## Crystals of space group Amm2: density, mean nearest-neighbour distance and formation energy

The density, mean nearest-neighbour distance and formation energy in this table were calculated for 10 crystals of space group Amm2 with PBE+D3(BJ). The calculations were run in CP2K. Unlike the other columns, the mean atomic mass comes from the formula alone and not from the calculations.

```
crystal,density (g/cm³),mean nearest-neighbour distance (Å),formation energy (eV/atom),mean atomic mass (u)
Au2ICl,8.61,2.5682,-0.139,139
CdPbTeSe,7.49,2.8561,-0.348,132
In4Sb3As,5.53,2.7548,-0.078,112
Ga3InSb4,5.47,2.6899,-0.094,101
AlGaIn2Sb3As,5.20,2.6389,-0.088,96
Ga3InSb3As,5.45,2.5956,-0.134,96
Al2In2Sb3As,4.94,2.6341,-0.100,90
Ga3InSb2As2,5.40,2.5695,-0.150,90
SrCa3Zn2As4,3.75,2.5580,-0.768,64
Si4GeC3,3.68,1.9502,0.172,28
```

Au2ICl shows the highest density in the table (8.61 g/cm³), while the lowest belongs to Si4GeC3 (3.68 g/cm³). Where the density is higher, the mean atomic mass is mostly higher as well. Not every pair follows the pattern. For Ga3InSb2As2 and AlGaIn2Sb3As, the densities are 5.40 g/cm³ and 5.20 g/cm³, so Ga3InSb2As2 has the higher density, yet the mean atomic masses are 90 u and 96 u, and the mean atomic mass of Ga3InSb2As2 is the lower one. Even with heavier atoms, AlGaIn2Sb3As ends up less dense than Ga3InSb2As2, because its volume per atom of 30.59 Å³ exceeds the 27.55 Å³ of Ga3InSb2As2. Since density is mean atomic mass over volume per atom, the larger volume decides the outcome.